**Crystals that contain gallium, volume per atom and density**

Here are calculated volume per atom and density for 12 crystals that contain gallium. The calculations were done with PET-OMAD-S in UPET.

```
crystal            volume per atom (Å³)  density (g/cm³)
GaIn2SbAs4 (I-4)                 28.216            5.303
YGaN2 (I-42d)                    13.089            5.920
GaInN2 (R3m)                     13.434            6.568
AlGaInP3 (Cm)                    21.848            3.856
Al2GaAs3 (Imm2)                  22.861            4.218
AlGa3Sb4 (P-43m)                 28.675            5.235
YGa5Co (P4/mmm)                  16.622            7.085
V2AlGaO8 (P-1)                    9.491            4.761
Al5GaAs6 (Pmm2)                  22.877            3.957
GaIn2SbP2 (Imm2)                 26.179            5.107
Al3Ga2InAs6 (Cm)                 23.672            4.587
Al4GaIn2P7 (Imm2)                21.693            3.412
```

The largest volume per atom in the table belongs to AlGa3Sb4 (28.675 Å³), the smallest to V2AlGaO8 (9.491 Å³). I see no clear relation between density and volume per atom in this table. I use the relation density = mean atomic mass / volume per atom throughout. In u and Å³, the result times 1.6605 is the density in g/cm³. Mean volume per atom: 27.690 Å³ for the 3 crystals that contain antimony, 18.399 Å³ for all others.